This table covers substitution energy, change in volume per atom and distance to the site's neighbours for 8 carbon-doped crystals. The numbers come from calculations. They were run in Quantum ESPRESSO with PBE.

| crystal | crystal structure | defect | substitution energy (eV) | change in volume (%) | mean distance to neighbours (Å) |
|---|---|---|---|---|---|
| Ca2HN | P-3m1 | C-doped, cell of 36 atoms | 3.912 | 1.43 | 2.4706 |
| YSc4N5 | R-3m | C-doped, cell of 30 atoms | 3.733 | 0.78 | 2.3035 |
| Sc3InN4 | Fmmm | C-doped, cell of 32 atoms | 3.510 | 0.70 | 2.2940 |
| LaRu3B2 | P6/mmm | C-doped, cell of 36 atoms | 0.945 | −0.35 | 2.1551 |
| Ga2PN | P-4m2 | C-doped, cell of 32 atoms | 1.844 | 0.16 | 2.0322 |
| AlAs | zinc blende | C-doped, cell of 32 atoms | 2.046 | −4.15 | 2.0104 |
| GaN | wurtzite | C-doped, cell of 36 atoms | 3.369 | 0.65 | 1.9789 |
| Si3Ge3N8 | P-6 | C-doped, cell of 28 atoms | 2.385 | 1.51 | 1.8341 |

A higher substitution energy mostly goes with a larger change in volume per atom. The link is not strict. An exception is C-doped YSc4N5 compared with C-doped Si3Ge3N8. Its substitution energy is higher: 3.733 eV versus 2.385 eV. Its change in volume per atom is smaller: 0.78 % versus 1.51 %. The top value of the substitution energy belongs to C-doped Ca2HN: 3.912 eV. The bottom value belongs to C-doped LaRu3B2: 0.945 eV.